Table of minimum direct gap and effective hole mass for crystals that contain aluminium

Using GPAW and LDA, we calculated the minimum direct gap and effective hole mass for 14 crystals that contain aluminium, and the table shows the results. The crystal structures were relaxed beforehand with PBE, a different method from the one used for these values. The mean atomic mass is not a calculated result. It follows directly from each crystal's formula.

```json
[
  {"crystal": "LaYAl2O6", "structure": "P-3m1", "mean atomic mass (u)": 37.8, "minimum direct gap (eV)": 3.55, "hole mass (mₑ)": 1.68},
  {"crystal": "AlBSbAs", "structure": "R3m", "mean atomic mass (u)": 58.6, "minimum direct gap (eV)": 1.05, "hole mass (mₑ)": 0.20},
  {"crystal": "LuAlO3", "structure": "R3c", "mean atomic mass (u)": 50.0, "minimum direct gap (eV)": 5.02, "hole mass (mₑ)": 1.77},
  {"crystal": "SrHfAl2O6", "structure": "P-3m1", "mean atomic mass (u)": 41.6, "minimum direct gap (eV)": 2.72, "hole mass (mₑ)": 1.43},
  {"crystal": "Al2InAs2P", "structure": "Imm2", "mean atomic mass (u)": 58.3, "minimum direct gap (eV)": 0.93, "hole mass (mₑ)": 0.17},
  {"crystal": "Sc2Al3InN6", "structure": "Amm2", "mean atomic mass (u)": 30.8, "minimum direct gap (eV)": 0.82, "hole mass (mₑ)": 0.59},
  {"crystal": "AlGa2InP4", "structure": "Cm", "mean atomic mass (u)": 50.6, "minimum direct gap (eV)": 1.26, "hole mass (mₑ)": 0.20},
  {"crystal": "AlGa2InO6", "structure": "Cm", "mean atomic mass (u)": 37.7, "minimum direct gap (eV)": 1.54, "hole mass (mₑ)": 5.30},
  {"crystal": "AlGaCu2Te4", "structure": "I-4", "mean atomic mass (u)": 91.8, "minimum direct gap (eV)": 0.39, "hole mass (mₑ)": 0.12},
  {"crystal": "Sc3AlO6", "structure": "Cm", "mean atomic mass (u)": 25.8, "minimum direct gap (eV)": 3.67, "hole mass (mₑ)": 2.46},
  {"crystal": "Al4SbAsP2", "structure": "Cm", "mean atomic mass (u)": 45.8, "minimum direct gap (eV)": 0.85, "hole mass (mₑ)": 0.24},
  {"crystal": "Al2GaIn2P5", "structure": "Cm", "mean atomic mass (u)": 50.8, "minimum direct gap (eV)": 1.30, "hole mass (mₑ)": 0.23},
  {"crystal": "LuYAl2O6", "structure": "P-3m1", "mean atomic mass (u)": 41.4, "minimum direct gap (eV)": 3.75, "hole mass (mₑ)": 1.27},
  {"crystal": "ScAlGa2O6", "structure": "Cm", "mean atomic mass (u)": 30.7, "minimum direct gap (eV)": 2.68, "hole mass (mₑ)": 2.45}
]
```

The effective hole mass generally follows the minimum direct gap. Crystals with a larger minimum direct gap mostly show a larger effective hole mass, even if not all of them do. LuYAl2O6 and AlGa2InO6 go against this trend. LuYAl2O6 has the larger minimum direct gap (3.75 eV against 1.54 eV), yet its effective hole mass is smaller, at 1.27 mₑ against 5.30 mₑ. Of all the crystals here, LuAlO3 has the largest minimum direct gap (5.02 eV) and AlGaCu2Te4 the smallest (0.39 eV).

Calculations like these cannot tell us whether all of these crystals can actually be made, and some of them exist only on paper.